The table lists the elastic constant C12, net spin moment per atom and degree of spin polarisation near the Fermi level of 6 crystals of four elements, calculated with PBEsol in the unnamed code.

| crystal | structure | C12 (GPa) | net moment per atom (μB) | degree of spin polarisation (%) |
|---|---|---|---|---|
| TiFePb2O6 | P4/mmm | 117.19 | 0.3 | 52.3 |
| Ca2TiFeO6 | P4/mmm | 100.22 | 0.3 | 60.5 |
| TiCrSiC3 | P3m1 | 136.62 | 0.3 | 13.1 |
| Ca2GaOsO6 | Fm-3m | 112.01 | 0.3 | 7.6 |
| HfNbV2N4 | P4/mmm | 234.45 | 0.1 | 19.6 |
| ZrTiMo2N4 | P3m1 | 171.27 | 0.0 | 10.1 |

At 234.45 GPa, the elastic constant C12 of HfNbV2N4 is the highest in the set. That of Ca2TiFeO6, 100.22 GPa, is the lowest. Across the table, the elastic constant C12 generally falls as the net spin moment per atom rises. The tendency does not hold for HfNbV2N4 and ZrTiMo2N4. The net spin moment per atom of HfNbV2N4 is larger, 0.1 μB against 0.0 μB, but its elastic constant C12, 234.45 GPa, is higher than that of ZrTiMo2N4, 171.27 GPa. Crystals that contain oxygen, 3 in number, average an elastic constant C12 of 109.81 GPa. The rest average 180.78 GPa.

It is not clear from such calculations that all of these crystals can be made, and some of them are purely hypothetical.